We ran PBEsol in GPAW on 9 crystals of space group Cm that contain iridium. What came out is the formation energy, mean nearest-neighbour distance and density you see in the table. The mean atomic mass is just the formula, worked out. No calculation needed.

```
crystal       formation energy (eV/atom)  mean nearest-neighbour distance (Å)  mean atomic mass (u)  density (g/cm³)
Co2RhIr                            0.052                               2.5235                 103.2            14.11
Ta3AlCo6Ir2                       -0.264                               2.4133                 109.0            13.91
Al5CuIr                           -0.320                               2.5804                  55.8             6.20
Ir3Te5Se                          -0.325                               2.5826                 143.7            10.54
Ir3Te2Se4                         -0.340                               2.4985                 127.5            10.38
Ir3TeSe5                          -0.343                               2.4805                 122.1            10.22
Al5Ni2Cu2Ir                       -0.487                               2.4470                  57.2             6.97
Ni7IrSi8                          -0.604                               2.2862                  51.7             7.04
Al5Ni2CuPtIr                      -0.617                               2.4613                  70.3             8.35
```

Now compare the density with the mean atomic mass. A higher density mostly comes with a higher mean atomic mass. The trend isn't perfect. Compare Co2RhIr with Ir3Te2Se4. Density: 14.11 g/cm³ and 10.38 g/cm³. Mean atomic mass: 103.2 u and 127.5 u. So Co2RhIr has the higher density, but its mean atomic mass is lower. Ir3Te2Se4 has heavier atoms than Co2RhIr. Still, Ir3Te2Se4 is the less dense one. That is because its atoms take up more room: 20.407 Å³ per atom against 12.154 Å³. The volume difference is the whole story here. For the density, the two ends are Co2RhIr at 14.11 g/cm³ and Al5CuIr at 6.20 g/cm³.